The data set contains 9 elemental crystals. For each, the Fermi velocity, density and density of states near the Fermi level were calculated with LDA, using SIESTA 5.4.2.

\begin{tabular}{lrrr}
\hline
crystal & mean Fermi velocity (×10⁵ m/s) & density (g/cm³) & DOS within 0.2 eV of the Fermi level (states/eV per atom) \\
\hline
Ta (fcc) & 6.057 & 17.065 & 1.2 \\
Ag (fcc) & 14.724 & 11.055 & 0.3 \\
Cu (R-3m) & 10.724 & 9.754 & 0.3 \\
Nb (fcc) & 5.082 & 8.660 & 1.5 \\
Sn (fcc) & 15.534 & 7.409 & 0.5 \\
Zr (bcc) & 4.484 & 7.124 & 1.5 \\
Se (Pm-3m) & 16.027 & 5.880 & 0.5 \\
Ti (fcc) & 3.780 & 4.945 & 1.6 \\
S (Pm-3m) & 15.073 & 3.236 & 0.4 \\
\hline
\end{tabular}

As a tendency, the density of states near the Fermi level is lower for crystals whose Fermi velocity is higher. One case that departs from this is Sn, whose Fermi velocity of 15.534 ×10⁵ m/s exceeds the 10.724 ×10⁵ m/s of Cu, while its density of states near the Fermi level of 0.5 states/eV per atom is higher than the 0.3 states/eV per atom of Cu. A further exception concerns Se and Ag. Se has the higher Fermi velocity (16.027 ×10⁵ m/s against 14.724 ×10⁵ m/s), yet its density of states near the Fermi level is higher (0.5 states/eV per atom against 0.3 states/eV per atom).

As is usual for LDA, the volumes here are expected to be slightly smaller than measured, and the densities slightly higher.